## Table of Poisson's ratio, elastic constant C11, Young's modulus and density for elemental crystals

Below are the Poisson's ratio, elastic constant C11, Young's modulus and density of 14 elemental crystals, all calculated with AM05 using SIESTA.

<table>
<tr><th>crystal</th><th>Poisson's ratio</th><th>C11 (GPa)</th><th>Young's modulus (GPa)</th><th>density (g/cm³)</th></tr>
<tr><td>Li (bcc)</td><td>0.35</td><td>12.39</td><td>11</td><td>0.572</td></tr>
<tr><td>Na (bcc)</td><td>0.30</td><td>12.69</td><td>12</td><td>1.041</td></tr>
<tr><td>Sc (bcc)</td><td>0.39</td><td>60.44</td><td>37</td><td>3.110</td></tr>
<tr><td>Mg (fcc)</td><td>0.30</td><td>49.16</td><td>45</td><td>1.783</td></tr>
<tr><td>Te (P3_221)</td><td>0.23</td><td>46.97</td><td>50</td><td>6.355</td></tr>
<tr><td>Sn (diamond)</td><td>0.26</td><td>62.40</td><td>58</td><td>5.529</td></tr>
<tr><td>Sc (fcc)</td><td>0.31</td><td>72.72</td><td>64</td><td>3.139</td></tr>
<tr><td>Ge (diamond)</td><td>0.22</td><td>118.90</td><td>121</td><td>5.109</td></tr>
<tr><td>Hf (fcc)</td><td>0.32</td><td>146.46</td><td>123</td><td>13.775</td></tr>
<tr><td>Co (fcc)</td><td>0.30</td><td>320.24</td><td>287</td><td>9.426</td></tr>
<tr><td>Mo (bcc)</td><td>0.30</td><td>498.65</td><td>335</td><td>10.382</td></tr>
<tr><td>Cr (bcc)</td><td>0.30</td><td>557.03</td><td>367</td><td>7.753</td></tr>
<tr><td>W (bcc)</td><td>0.29</td><td>561.67</td><td>419</td><td>19.418</td></tr>
<tr><td>C (diamond)</td><td>0.07</td><td>1026.02</td><td>1112</td><td>3.527</td></tr>
</table>

The Young's modulus and the density tend to move together in this set: crystals with a higher Young's modulus usually have a higher density. C does not follow this: its Young's modulus is higher than that of Hf (1112 GPa against 123 GPa), yet its density is lower (3.527 g/cm³ against 13.775 g/cm³).

The Young's modulus hardly differs between Ge (121 GPa) and Hf (123 GPa), while the density does: 5.109 g/cm³ against 13.775 g/cm³. At the top of the density range is W with 19.418 g/cm³, and at the bottom is Li with 0.572 g/cm³.